### Computed longitudinal speed of sound and transverse speed of sound for crystals of space group I4/mmm

For 6 crystals of space group I4/mmm, we calculated longitudinal speed of sound and transverse speed of sound with HSE06 in the unnamed code. The results are in the table. The mean atomic mass is not a calculated result. It follows from the formula.

```
crystal   mean atomic mass (u)  longitudinal speed of sound (km/s)  transverse speed of sound (km/s)
NbAl5Ni2                 43.15                                7.29                               4.3
Cr2Al                    43.66                                8.05                               4.8
ZrCo2Si2                 53.05                                7.60                               4.5
V2Ga                     57.20                                6.70                               3.9
CoGe2                    68.06                                4.85                               2.3
InNiSn                   97.41                                4.24                               2.3
```

Crystals with a higher longitudinal speed of sound mostly have a higher transverse speed of sound as well.